### Calculated minimum direct gaps for crystals that contain platinum

I calculated the minimum direct gaps of 7 crystals that contain platinum with PBEsol in Quantum ESPRESSO, and the results are in the table below. I should mention that the geometries were relaxed with PBE before these calculations were done. I added the mean atomic mass for comparison. It comes from the formula, not from the calculations.

| crystal | structure | minimum direct gap (eV) | mean atomic mass (u) |
|---|---|---|---|
| Ti3Pt3SiGe2 | I-4m2 | 1.05 | 100.24 |
| Cs4PdPtF12 | R-3m | 1.64 | 58.95 |
| Na2PtC2 | P-3m1 | 0.34 | 53.02 |
| Rb4PdPtF12 | R-3m | 1.63 | 48.41 |
| K4PdPtF12 | R-3m | 1.60 | 38.10 |
| Na4PdPtF12 | R-3m | 1.53 | 34.52 |
| Li4PdPtF12 | R-3m | 1.63 | 30.96 |

The smallest minimum direct gap belongs to Na2PtC2, at 0.34 eV. The largest belongs to Cs4PdPtF12, at 1.64 eV. Comparing the minimum direct gap with the mean atomic mass, there is no clear relation between them for this set of crystals. Although Cs4PdPtF12 and Li4PdPtF12 are close in minimum direct gap (1.64 eV against 1.63 eV), their mean atomic masses are well apart, at 58.95 u and 30.96 u.